## Comparing elastic constant C12, elastic constant C11 and lattice parameter a among crystals of the Cu3Au type

Using UPET 0.3.1 with PET-OMat-S, the elastic constant C12, elastic constant C11 and lattice parameter a were calculated for 11 crystals of the Cu3Au type, and the results are gathered in the table.

| crystal | C12 (GPa) | C11 (GPa) | a (Å) |
|---|---|---|---|
| YPb3 | 47.9 | 45 | 4.90 |
| Sc3Zn | 41.7 | 84 | 4.41 |
| Mg3Al | 24.7 | 56 | 4.38 |
| YPd3 | 99.5 | 162 | 4.13 |
| ZrAl3 | 71.4 | 173 | 4.11 |
| CoAg3 | 85.7 | 113 | 4.03 |
| LiAl3 | 35.8 | 99 | 4.02 |
| NiAg3 | 97.9 | 128 | 4.00 |
| MgPd3 | 120.3 | 139 | 3.97 |
| Ru3Ge | 221.7 | 252 | 3.84 |
| Co3Pt | 76.8 | 200 | 3.65 |

- The elastic constant C12 spans from 24.7 GPa for Mg3Al up to 221.7 GPa for Ru3Ge.
- There is a general trend for the elastic constant C11 to be higher where the elastic constant C12 is higher.
- Not every crystal follows this pattern. Compare NiAg3 and ZrAl3, whose elastic constant C12 values are 97.9 GPa and 71.4 GPa, respectively. Although the elastic constant C12 of NiAg3 is higher, its elastic constant C11 (128 GPa) is lower than that of ZrAl3 (173 GPa).
- The mean elastic constant C12 is 44.0 GPa among the 3 crystals that contain aluminium and 98.9 GPa among the rest.